## Computed minimum direct gap, mean nearest-neighbour distance and ionisation energy for a set of films that contain magnesium

Using PBE as implemented in VASP, we computed the minimum direct gap, mean nearest-neighbour distance and ionisation energy of 18 films that contain magnesium, and the table shows them side by side.

```
crystal,crystal structure,film,minimum direct gap (eV),mean nearest-neighbour distance (Å),ionisation energy (eV)
KMgAs(100),P4/nmm,11.4 Å,0.9,2.92,3.6
Mg2Si(110),antifluorite,4.5 Å,0.6,2.69,3.8
Mg4SiGe(11-20),R-3m,9.0 Å,0.4,2.71,3.8
SrMg2Bi2(11-20),P-3m1,7.3 Å,0.5,3.01,4.1
MgCdS2(001),–,"10 Å, Cd at the surface",1.9,2.62,4.8
Mg2Zn3O5(100),C2/m,13.6 Å,1.8,2.08,5.2
Mg2Zn2HgTe5(11-20),R3m,4.5 Å,2.1,2.67,5.6
MgSnO3(0001),R-3,4.8 Å,3.1,1.95,5.6
MgHg2SeS2(11-20),P3m1,6.4 Å,1.3,2.49,5.8
Mg4PBr5(10-10),P-62m,6.8 Å,2.6,2.54,5.8
Mg3Zn2O5(0001),–,"11 Å, Zn at the surface",2.1,2.03,5.8
MgZn2O3(010),Imm2,4.9 Å,2.2,1.90,5.9
Mg3Se2S(11-20),P3m1,6.2 Å,2.7,2.47,5.9
MgZnSe2(10-10),P6_3mc,3.6 Å,2.4,2.43,6.0
MgZnSeS(11-20),P3m1,4.1 Å,3.1,2.33,6.3
BaMgC2O6(11-20),R-3m,5.1 Å,3.9,1.50,6.4
Mg3Br4F2(100),I4/mmm,15.7 Å,3.5,2.28,7.3
MgZnF4(100),Cmmm,10.1 Å,4.3,2.00,8.7
```

In most rows, ionisation energy and minimum direct gap move together: a higher ionisation energy usually comes with a larger minimum direct gap. The rule does not hold for every pair. MgZn2O3(010) has a higher ionisation energy than MgSnO3(0001) (5.9 eV against 5.6 eV), yet a smaller minimum direct gap (2.2 eV against 3.1 eV). No other crystal in the table reaches the ionisation energy of MgZnF4(100), 8.7 eV, and none falls below that of KMgAs(100), 3.6 eV.